Crystals of space group P4/mbm: maximum zone-centre phonon frequency without LO shift and minimum optical phonon frequency

Using PBE in VASP, the maximum zone-centre phonon frequency without LO shift and minimum optical phonon frequency were calculated for 11 crystals of space group P4/mbm, and the results are tabulated below. Mean atomic masses are given for reference and follow from the formulae.

```
crystal    max. phonon at Γ, no LO shift (cm⁻¹)  mean atomic mass (u)  min. optical phonon at Γ (cm⁻¹)
RbBF4                                      1298                 28.71                           -800.0
Li2HCl                                      889                 12.58                           -236.7
Sr2HfSnO6                                   787                 56.84                            -72.0
Sr2ZrSnO6                                   766                 48.12                            -76.9
Sr2TiSnO6                                   749                 43.78                           -160.0
RbAlF4                                      643                 31.41                             38.2
RbTlF4                                      482                 60.97                            -84.3
LiSc2Ga2                                    392                 47.26                             80.2
Ca3In2                                      180                 69.97                             60.2
KSrBr3                                      165                 73.29                            -34.2
Ca3Hg2                                      161                104.28                             46.1
```

The maximum zone-centre phonon frequency without LO shift of RbBF4 is the highest in the table, at 1298 cm⁻¹, and that of Ca3Hg2 the lowest, at 161 cm⁻¹. The mean atomic mass and the maximum zone-centre phonon frequency without LO shift broadly run in opposite directions: crystals with a higher mean atomic mass generally have a lower maximum zone-centre phonon frequency without LO shift. For Sr2HfSnO6 and RbAlF4 the order is different: Sr2HfSnO6 has the higher mean atomic mass (56.84 u versus 31.41 u), while its maximum zone-centre phonon frequency without LO shift (787 cm⁻¹) is higher than that of RbAlF4 (643 cm⁻¹). The maximum zone-centre phonon frequency without LO shift climbs steadily down the group: Sr2TiSnO6 749 cm⁻¹, Sr2ZrSnO6 766 cm⁻¹, Sr2HfSnO6 787 cm⁻¹.

Phonon frequencies listed as negative are imaginary. Where they occur, the structure is not stable in this form.